# Crystals of space group Pmn2_1 compared by minimum optical phonon frequency, band gap and lattice parameter a

Here we collect the minimum optical phonon frequency, band gap and lattice parameter a of 6 crystals of space group Pmn2_1. Every value was calculated with LDA, using CP2K 2026.2.

| crystal | min. optical phonon at Γ (cm⁻¹) | band gap (eV) | a (Å) |
|---|---|---|---|
| Al2AsP | 90.41 | 1.328 | 3.9101 |
| Bi2PICl2 | 27.33 | 0.801 | 4.1196 |
| GaAlSb2 | 40.66 | 0.476 | 4.2856 |
| FeSbAs | 96.57 | 0.000 | 2.9911 |
| CrCS | 75.81 | 0.000 | 2.8709 |
| ZrTiN | 61.42 | 0.000 | 3.1192 |

Of all the crystals in the table, FeSbAs has the highest minimum optical phonon frequency at 96.57 cm⁻¹, while Bi2PICl2 has the lowest minimum optical phonon frequency at 27.33 cm⁻¹. A higher minimum optical phonon frequency mostly goes with a smaller lattice parameter a in this table, although the trend is not strict. Not every crystal fits, though. Al2AsP has a higher minimum optical phonon frequency than CrCS (90.41 cm⁻¹ against 75.81 cm⁻¹), yet a larger lattice parameter a (3.9101 Å against 2.8709 Å).